Calculations with LDA in SIESTA gave the density of states near the Fermi level and Fermi velocity of 8 crystals of three elements, which the table reports. The geometries had been relaxed with PBEsol before the present calculations.

```
crystal,DOS within 0.2 eV of the Fermi level (states/eV per atom),mean Fermi velocity (×10⁵ m/s)
NbWC (P3m1),0.4,6.3
CuAg2Rh (P4/mmm),0.9,3.6
Fe2NiPt (Pmmm),0.7,3.9
VAlGe2 (R3m),0.7,4.4
FeCo2Ni (P3m1),1.0,2.8
Nb2AlN (R-3m),0.7,2.6
PtMoSi (I4mm),0.9,3.9
SrAlGa (P-6m2),0.5,4.7
```

Crystals with a higher Fermi velocity tend to have a lower density of states near the Fermi level. The tendency does not hold for PtMoSi compared with Nb2AlN. Although the Fermi velocity of PtMoSi is higher, at 3.9 ×10⁵ m/s against 2.6 ×10⁵ m/s, its density of states near the Fermi level of 0.9 states/eV per atom is higher than the 0.7 states/eV per atom of Nb2AlN. The density of states near the Fermi level is highest for FeCo2Ni, at 1.0 states/eV per atom, and lowest for NbWC, at 0.4 states/eV per atom.